Young's modulus, transverse speed of sound and formation energy computed for crystals that contain copper

The table lists Young's modulus, transverse speed of sound and formation energy for 10 crystals that contain copper, calculated with LDA in Quantum ESPRESSO.

```
crystal        structure  Young's modulus (GPa)  transverse speed of sound (km/s)  formation energy (eV/atom)
AlCuGe      half-Heusler                   29.6                             1.344                        0.07
InCuO2          P6_3/mmc                  107.4                             2.420                       −1.37
ScInCu2O4          P-3m1                  121.2                             2.781                       −2.01
Al2CoCu          Heusler                  193.3                             3.417                       −0.40
SrLaCu4Si4          Cmmm                  173.0                             3.378                       −0.53
Cu2HgSiSe4         I-42m                   71.7                             2.022                       −0.27
ScCuSn      half-Heusler                  159.6                             3.078                       −0.63
Sc4CuAg3           Im-3m                   95.1                             2.320                       −0.30
Sc4Cu3Ag           Im-3m                  109.1                             2.621                       −0.27
Cu2HgSiS4          I-42m                   86.7                             2.416                       −0.52
```

The highest transverse speed of sound in the table belongs to Al2CoCu (3.417 km/s), the lowest to AlCuGe (1.344 km/s). The data show a tendency for a higher transverse speed of sound to go with a higher Young's modulus. Compare Cu2HgSiS4 (transverse speed of sound 2.416 km/s, Young's modulus 86.7 GPa) with Sc4CuAg3 (transverse speed of sound 2.320 km/s, Young's modulus 95.1 GPa). Here the crystal with the higher transverse speed of sound has the lower Young's modulus.